### Minimum optical phonon frequency and lattice parameter a for a set of crystals of space group P2_13

Below, 13 crystals of space group P2_13 are listed together with their minimum optical phonon frequency and lattice parameter a. All values were obtained from calculations with MACE-MPA-0 in MACE 0.3.16.

```
crystal  min. optical phonon at Γ (cm⁻¹)  a (Å)
PdSnSe                             64.52  6.402
LiCrF3                           −231.08  6.159
NiSnSe                             74.54  6.099
NbPdSe                             51.45  6.092
OsSi                               85.83  4.757
RuSi                              120.19  4.722
RhSi                              103.91  4.714
CoGe                              127.54  4.628
AlCo                              134.08  4.589
MnSi                              172.95  4.549
NiSi                              138.11  4.475
FeSi                              181.07  4.413
CoSi                              175.79  4.412
```

In most cases, the lattice parameter a is smaller where the minimum optical phonon frequency is higher. An exception is formed by PdSnSe and LiCrF3: PdSnSe has the higher minimum optical phonon frequency (64.52 cm⁻¹ against −231.08 cm⁻¹), yet its lattice parameter a is larger (6.402 Å against 6.159 Å). Crystals that contain silicon, 7 in number, average 139.69 cm⁻¹ in minimum optical phonon frequency, while the remaining crystals average 36.84 cm⁻¹. The minimum optical phonon frequency ranges from −231.08 cm⁻¹ for LiCrF3 to 181.07 cm⁻¹ for FeSi. Imaginary phonon frequencies are listed in the table as negative values. Their presence shows that the structure is not stable in the given form.